Maximum atomic spin moment, volume per atom and formation energy calculated for crystals of space group P6_3

The table below lists the maximum atomic spin moment, volume per atom and formation energy of 9 crystals of space group P6_3, all calculated with PBE+U in VASP.

```
crystal     max. spin moment of an atom (μB)  volume per atom (Å³)  formation energy (eV/atom)
Gd3AgSnTe7                               6.9                  31.2                       -1.14
Gd3ZnAlS7                                6.9                  21.8                       -1.90
LiGd3GeS7                                6.9                  21.0                       -1.85
Gd3CuSiS7                                6.9                  20.8                       -1.81
Gd3CuGeS7                                6.9                  21.1                       -1.72
Gd3CuSnS7                                6.9                  22.1                       -1.70
CsFeGeO4                                 4.2                  18.9                       -2.01
Li8FeO5F                                 4.2                   9.8                       -2.20
CsVSiO4                                  1.9                  18.3                       -2.74
```

- Moving to entries with a higher formation energy, one usually finds that the volume per atom is larger as well.
- An exception is Gd3CuSiS7: its formation energy (-1.81 eV/atom) is higher than that of Gd3ZnAlS7 (-1.90 eV/atom), yet its volume per atom, 20.8 Å³, is smaller than that of Gd3ZnAlS7 (21.8 Å³).
- Each step down the group in Gd3CuSiS7 -1.81 eV/atom, Gd3CuGeS7 -1.72 eV/atom, Gd3CuSnS7 -1.70 eV/atom is accompanied by an increase in the formation energy.